## Mean nearest-neighbour distance and surface energy of films with (001) faces

The table lists the mean nearest-neighbour distance and surface energy of 10 films with (001) faces. All values were calculated with MACE-MPA-0 in MACE 0.3.16.

| crystal | crystal structure | film | mean nearest-neighbour distance (Å) | surface energy (J/m²) |
|---|---|---|---|---|
| LuScO3(001) | C2/m | 11.7 Å | 2.108 | 0.8 |
| ZrC(001) | rock salt | 14.0 Å | 2.317 | 2.1 |
| Co2NiCu2(001) | Immm | 18.6 Å | 2.476 | 2.8 |
| FeB(001) | Pnma | 9.9 Å | 1.927 | 2.8 |
| Y(001) | fcc | 7.5 Å | 3.473 | 0.8 |
| TiO2(001) | I4_1/amd | 7.3 Å | 1.945 | 1.0 |
| NbInO4(001) | P2/c | 10.4 Å | 1.967 | 1.1 |
| MgO(001) | rock salt | 10.5 Å | 2.120 | 0.7 |
| RuSi(001) | P2_13 | 7.0 Å | 2.449 | 2.1 |
| MgGeO3(001) | Pnma | 7.4 Å | 1.918 | 1.2 |

Sort the crystals by mean nearest-neighbour distance. The surface energy then rises and falls without a clear trend. FeB(001) and MgGeO3(001) have nearly the same mean nearest-neighbour distance, 1.927 Å and 1.918 Å. Their surface energy differs clearly: 2.8 J/m² against 1.2 J/m².